## Films that contain tin: minimum direct gap, electron affinity and ionisation energy

Below are 11 films that contain tin. For each, the minimum direct gap, electron affinity and ionisation energy are given. The values come from r2SCAN calculations in the unnamed code. The atomic positions and cells were relaxed with PBE before this step.

```
crystal            crystal structure              film  minimum direct gap (eV)  electron affinity (eV)  ionisation energy (eV)
HgSnCO(11-20)                    R3m             7.2 Å                      0.9                    4.65                    5.50
GeSn(010)                     P2_1/m   8.8 Å, H-capped                      0.8                    3.83                    4.66
Cs2SnI6(111)                   Fm-3m             7.0 Å                      1.0                    5.09                    6.06
ZnSnN2(100)                   Pca2_1             5.9 Å                      0.7                    4.65                    5.25
SnPb4S5(100)                  I4/mmm             8.5 Å                      1.5                    3.24                    4.66
Ge3Sn(11-20)                     R3m   8.5 Å, H-capped                      1.0                    3.75                    4.65
Si3Ge3Sn2C2(010)                  Cm             3.8 Å                      1.3                    4.02                    4.97
ZnSnO3(001)                     C2/m             7.6 Å                      2.1                    5.91                    8.03
Sn4PbTe2S3(11-20)                R3m             6.5 Å                      0.7                    3.88                    4.48
Sn4PbTe4Se(110)                 I4mm             9.6 Å                      0.6                    3.81                    4.46
Ge4Sn(100)                      C2/m  18.2 Å, H-capped                      0.3                    4.16                    4.46
```

- As a rule, the ionisation energy is higher where the minimum direct gap is larger. The rule is not strict.
- An exception: Ge3Sn(11-20) has a larger minimum direct gap than ZnSnN2(100) (1.0 eV against 0.7 eV). Its ionisation energy is lower all the same (4.65 eV against 5.25 eV).
- ZnSnO3(001) has the largest minimum direct gap in the table, 2.1 eV. Ge4Sn(100) has the smallest minimum direct gap, 0.3 eV.